### Electron affinity, ionisation energy and band gap for single layers that contain tellurium

The values in the table are not measured but calculated: electron affinity, ionisation energy and band gap for 10 single layers that contain tellurium, obtained with PW91 in GPAW.

```
crystal,electron affinity (eV),ionisation energy (eV),band gap (eV)
WTe2,3.706,4.76,1.1
GaTe,3.927,5.36,1.4
Ge6Te5S,3.410,4.38,1.0
GeTe,3.430,4.31,0.9
W3MoTe8,3.759,4.81,1.1
PtTe2,4.097,4.82,0.7
Ge2TeS,3.392,4.52,1.1
Ge6TeS5,3.387,4.57,1.2
HfTe2,4.783,4.86,0.0
Ga2TeS,4.163,5.65,1.5
```

- If we order the crystals by ionisation energy, the electron affinity mostly increases along the list as well.
- Not every pair follows this. Although Ge6TeS5 has a higher ionisation energy than GeTe (4.57 eV against 4.31 eV), its electron affinity is smaller (3.387 eV against 3.430 eV).
- In this set, no crystal has an electron affinity above that of HfTe2 (4.783 eV), and none has one below that of Ge6TeS5 (3.387 eV).
- If we separate the 4 crystals that contain germanium from the rest, the mean electron affinity is 3.405 eV for the first group and 4.072 eV for the second.
- The ionisation energy is 4.81 eV for W3MoTe8 and 4.86 eV for HfTe2, nearly the same. The electron affinity, however, is 3.759 eV for the first and 4.783 eV for the second.